# Overview of the calculated mean nearest-neighbour distance and band gap of crystals of space group Ia-3

Listed below are the mean nearest-neighbour distance and band gap of 9 crystals of space group Ia-3, as calculated with PBE using GPAW. The mean atomic mass is not a calculated quantity. It follows directly from the chemical formula.

| crystal | mean nearest-neighbour distance (Å) | mean atomic mass (u) | band gap (eV) |
|---|---|---|---|
| Sn | 2.876 | 118.71 | 0.00 |
| Cd3P2 | 2.575 | 79.84 | 0.00 |
| Ge | 2.477 | 72.63 | 0.00 |
| Zn3As2 | 2.484 | 69.20 | 0.00 |
| In2O3 | 2.165 | 55.53 | 0.98 |
| Zn3P2 | 2.382 | 51.62 | 0.29 |
| Si | 2.343 | 28.09 | 0.00 |
| Mg3P2 | 2.546 | 26.97 | 1.61 |
| C | 1.456 | 12.01 | 2.47 |

The mean nearest-neighbour distance ranges from 1.456 Å for C to 2.876 Å for Sn. In general, a higher mean atomic mass is accompanied by a larger mean nearest-neighbour distance. An exception to this trend is In2O3: its mean atomic mass is higher than that of Mg3P2 (55.53 u vs 26.97 u), yet its mean nearest-neighbour distance is smaller (2.165 Å vs 2.546 Å).